**Calculated formation energy, mean nearest-neighbour distance and density of crystals of three elements**

This table holds calculated values for 10 crystals of three elements. It gives their formation energy, mean nearest-neighbour distance and density. rev-vdW-DF2 in VASP 6.6.1 was used. Note on the mean atomic mass: it is taken from the formula. It was not calculated.

| crystal | formation energy (eV/atom) | mean atomic mass (u) | mean nearest-neighbour distance (Å) | density (g/cm³) |
|---|---|---|---|---|
| Re2Te3S (P-3m1) | 0.1008 | 131 | 2.614 | 9.62 |
| InCuBi (I4mm) | 0.1638 | 129 | 2.906 | 9.33 |
| WAsI (Pm) | 0.1256 | 129 | 2.656 | 9.11 |
| PtMoSe4 (P3m1) | -0.3365 | 101 | 2.544 | 7.83 |
| InPbSe (R-3m) | -0.1069 | 134 | 2.808 | 6.64 |
| Sn2TeSe (P4/mmm) | -0.3589 | 111 | 3.105 | 6.15 |
| Te3CO (Cm) | 0.4243 | 82 | 2.251 | 6.14 |
| CdNiO4 (Amm2) | -0.4636 | 39 | 1.960 | 6.07 |
| B2SeC (P3m1) | 0.2518 | 28 | 1.748 | 4.27 |
| AlBN2 (Aem2) | -1.1038 | 16 | 1.553 | 2.70 |

The mean nearest-neighbour distance is largest for Sn2TeSe (3.105 Å) and smallest for AlBN2 (1.553 Å). The mean atomic mass and the mean nearest-neighbour distance tend to rise together. A higher mean atomic mass mostly goes with a larger mean nearest-neighbour distance. The tendency does not hold for Re2Te3S and Sn2TeSe. The mean atomic mass of Re2Te3S is higher (131 u, against 111 u for Sn2TeSe). Its mean nearest-neighbour distance is smaller (2.614 Å, against 3.105 Å).